This table lists the volume per atom and density of 6 crystals of the WC type that contain nitrogen, calculated with PBE in VASP 6.6.1. The mean atomic mass is taken from the formula rather than from the calculations.

| crystal | mean atomic mass (u) | volume per atom (Å³) | density (g/cm³) |
|---|---|---|---|
| GeN | 43.3 | 11.27 | 6.38 |
| GdN | 85.6 | 15.46 | 9.20 |
| BiN | 111.5 | 17.20 | 10.76 |
| GaN | 41.9 | 10.35 | 6.72 |
| SiN | 21.0 | 8.74 | 4.00 |
| YN | 51.5 | 14.88 | 5.74 |

The mean atomic mass and the density mostly move together, so a higher mean atomic mass usually means a higher density. Not every pair fits. The mean atomic mass of YN is higher than that of GaN (51.5 u against 41.9 u), and still the density of YN is lower (5.74 g/cm³ against 6.72 g/cm³). YN has the heavier atoms but is still the less dense of the two. Its atoms take up more room, at 14.88 Å³ each compared with 10.35 Å³ for GaN. Because density is mean atomic mass divided by volume per atom, that is enough to put YN behind. At 10.76 g/cm³, the density of BiN is the highest density here. The lowest density is that of SiN, at 4.00 g/cm³.